Density of states near the Fermi level, formation energy and band gap of crystals that contain magnesium

The table lists the density of states near the Fermi level, formation energy and band gap of 12 crystals that contain magnesium, calculated with PBEsol in VASP.

| crystal | structure | DOS within 0.2 eV of the Fermi level (states/eV per atom) | formation energy (eV/atom) | band gap (eV) |
|---|---|---|---|---|
| MgHfHg2Se4 | P-3m1 | 0.5 | −0.60 | 0.000 |
| MgCd2N2 | I4/mmm | 0.3 | 0.32 | 0.000 |
| LiMgGa2Ge2 | P3m1 | 0.3 | −0.17 | 0.000 |
| Mg3Sb2P4 | P-43m | 0.2 | −0.08 | 0.000 |
| MgHg | R-3m | 0.4 | −0.23 | 0.000 |
| Mg4GaBi | R-3m | 0.2 | −0.16 | 0.000 |
| MgNi4Si | P-6m2 | 0.6 | −0.28 | 0.000 |
| LuMgScGe2 | Cmmm | 0.3 | −0.75 | 0.000 |
| MgAu | R-3m | 0.3 | −0.35 | 0.000 |
| Mg2Ni3N | R-3m | 0.5 | 0.09 | 0.000 |
| MgZrInRu | F-43m | 0.7 | −0.17 | 0.000 |
| MgNb3 | Pm-3n | 1.5 | 0.28 | 0.000 |

Of all entries, the formation energy of MgCd2N2 was highest (0.32 eV/atom), and that of LuMgScGe2 was lowest (−0.75 eV/atom). The formation energy showed no clear dependence on density of states near the Fermi level across the table.